## Effective electron mass and band gap across crystals of space group C2/m that contain fluorine

This table gives effective electron mass and band gap for 8 crystals of space group C2/m that contain fluorine. Calculations done in Quantum ESPRESSO at the PBEsol level. Mean atomic mass here is a formula value, not an output of the runs.

| crystal | mean atomic mass (u) | electron mass (mₑ) | band gap (eV) |
|---|---|---|---|
| InSbOF5 | 43.45 | 0.38 | 0.6 |
| Pb2OF5 | 65.67 | 0.46 | 0.9 |
| Sn2OF5 | 43.55 | 0.47 | 1.8 |
| Mg3HgF8 | 35.46 | 0.65 | 3.2 |
| Ge2OF5 | 32.03 | 0.56 | 3.3 |
| CaCdF4 | 38.08 | 0.53 | 4.2 |
| Li2HF | 8.47 | 0.69 | 4.8 |
| Mg3CdH2F6 | 25.11 | 1.53 | 4.8 |

Trend: larger band gap, larger effective electron mass. It holds for most rows, not all. Not all pairs follow. For CaCdF4, band gap is 4.2 eV and effective electron mass is 0.53 mₑ. For Mg3HgF8, band gap is 3.2 eV and effective electron mass is 0.65 mₑ. So the larger band gap comes with the smaller effective electron mass here. Group trend for band gap: Ge2OF5 3.3 eV, Sn2OF5 1.8 eV, Pb2OF5 0.9 eV. It falls at every step.